The table lists the calculated minimum direct gap and volume per atom of 7 crystals of space group P3m1 that contain sulfur, obtained with SCAN+rVV10 in VASP. Mean atomic masses are taken from the formulas, not from the calculations.

| crystal | mean atomic mass (u) | minimum direct gap (eV) | volume per atom (Å³) |
|---|---|---|---|
| AlAgS2 | 49.74 | 2.397 | 18.048 |
| GeS | 52.34 | 2.034 | 23.553 |
| AgGaS2 | 60.43 | 1.455 | 18.505 |
| Sn4TeS7 | 68.91 | 1.056 | 24.485 |
| Cd5HgSe2S4 | 87.40 | 0.636 | 26.171 |
| HgSnS2 | 95.86 | 1.149 | 26.940 |
| HgPtS2 | 114.95 | 1.363 | 22.998 |

The volume per atom is largest for HgSnS2 (26.940 Å³) and smallest for AlAgS2 (18.048 Å³). The crystals with a larger volume per atom mostly have a smaller minimum direct gap. One exception is GeS, whose volume per atom (23.553 Å³) is larger than that of AgGaS2 (18.505 Å³) while its minimum direct gap (2.034 eV) is larger than that of AgGaS2 (1.455 eV). The mean volume per atom is 25.370 Å³ for the 3 crystals that contain mercury and 21.148 Å³ for the others.